# Minimum optical phonon frequency, formation energy and density for a set of crystals that contain gallium

For 12 crystals that contain gallium, the minimum optical phonon frequency, formation energy and density were calculated with SevenNet 0.13.0 at the SevenNet-l3i5 level and are given in the table.

\begin{tabular}{lrrrr}
\hline
crystal & structure & min. optical phonon at Γ (cm⁻¹) & formation energy (eV/atom) & density (g/cm³) \\
\hline
GaIn4SbAs4 & I4mm & -87.70 & -0.03 & 6.40 \\
Ca3Ga & Fm-3m & 23.24 & -0.15 & 2.63 \\
Ga6Sb3As2P & P31m & 58.93 & -0.21 & 5.13 \\
GaIn2As2P & Cm & 67.64 & -0.29 & 5.00 \\
Ti6GaSn & P-6m2 & 101.30 & -0.35 & 5.73 \\
Zn3Ga2Pt3 & Pmm2 & 38.16 & -0.45 & 12.55 \\
GaCuS2 & P3m1 & 62.78 & -0.50 & 4.25 \\
Ga4TeSeO4 & Cmmm & -152.21 & -0.94 & 6.75 \\
ScGa2InO6 & P-3m1 & 93.40 & -2.20 & 5.64 \\
LuGa2InO6 & P-3m1 & 76.15 & -2.25 & 7.23 \\
ScAlGa2O6 & Cm & 105.31 & -2.54 & 4.52 \\
ScGaO3 & R32 & 155.52 & -2.63 & 4.90 \\
\hline
\end{tabular}

Crystals with a higher formation energy mostly have a lower minimum optical phonon frequency. The trend is broken by Ga6Sb3As2P and Ga4TeSeO4. With -0.21 eV/atom, Ga6Sb3As2P has a higher formation energy than Ga4TeSeO4 with -0.94 eV/atom, but the minimum optical phonon frequency of Ga6Sb3As2P (58.93 cm⁻¹) is higher than that of Ga4TeSeO4 (-152.21 cm⁻¹). In the table of phonon frequencies, a negative value denotes an imaginary frequency. An imaginary frequency indicates that the structure is not stable in this form.